We calculated the Grüneisen parameter, heat capacity at 300 K, birefringence and effective electron mass of 9 crystals of two elements with PBEsol, using VASP. The results are shown in the table below.

| crystal | structure | Grüneisen parameter at 300 K | isobaric heat capacity at 300 K (J/(K·mol of atoms)) | birefringence, extraordinary less ordinary index | electron mass (mₑ) |
|---|---|---|---|---|---|
| Ga2O3 | R-3c | 1.424 | 19 | -0.03 | 0.2 |
| RbF | rock salt | 1.635 | 25 | 0.00 | 0.5 |
| MgSe | zinc blende | 0.474 | 23 | 0.00 | 0.2 |
| GaN | zinc blende | 0.846 | 18 | 0.00 | 0.2 |
| InF3 | R-3c | 0.470 | 22 | 0.02 | 0.5 |
| CdS | zinc blende | 0.433 | 23 | 0.00 | 0.1 |
| Be2C | antifluorite | 1.265 | 13 | 0.00 | 0.3 |
| KI | rock salt | 1.605 | 26 | 0.00 | 0.3 |
| BeO | wurtzite | 0.910 | 13 | 0.02 | 0.6 |

Sorting the crystals by heat capacity at 300 K does not bring any order into the birefringence. In this table, the two properties are not clearly related.